### Results for sheets that contain tellurium: layer spacing, interlayer binding energy and minimum direct gap

The table below covers 8 sheets that contain tellurium. Its columns give the layer spacing, interlayer binding energy and minimum direct gap. None of these values was measured. They come from rev-vdW-DF2 calculations in VASP 6.6.1.

| crystal | form | layer spacing (Å) | binding energy of the two layers (J/m²) | minimum direct gap (eV) |
|---|---|---|---|---|
| Ga2TeSe | parallel, Te over Se | 8.940 | 0.156 | 0.78 |
| HgPbTe2 | parallel, Te over Te | 9.304 | 0.162 | 0.25 |
| Bi2Te2Se | turned 180°, Te over Se | 11.202 | 0.175 | 0.73 |
| MoTe2 | parallel, Te over Te | 7.804 | 0.220 | 1.11 |
| WTeSe | turned 180°, Se over Te | 7.436 | 0.239 | 0.83 |
| PbSb2Te4 | parallel, Te over Sb | 14.348 | 0.306 | 0.49 |
| SnBiSbTe4 | parallel, Te over a deeper Te | 13.962 | 0.346 | 0.43 |
| MoTeSe | parallel, Te over a hollow | 6.744 | 0.374 | 0.83 |

MoTe2 has the largest minimum direct gap in the table, at 1.11 eV. HgPbTe2 has the smallest minimum direct gap, at 0.25 eV. Compare the layer spacing with the minimum direct gap. On the whole, a larger layer spacing comes with a smaller minimum direct gap. Take PbSb2Te4 and HgPbTe2. The layer spacing of PbSb2Te4 is larger, 14.348 Å against 9.304 Å. But its minimum direct gap is larger, 0.49 eV against 0.25 eV.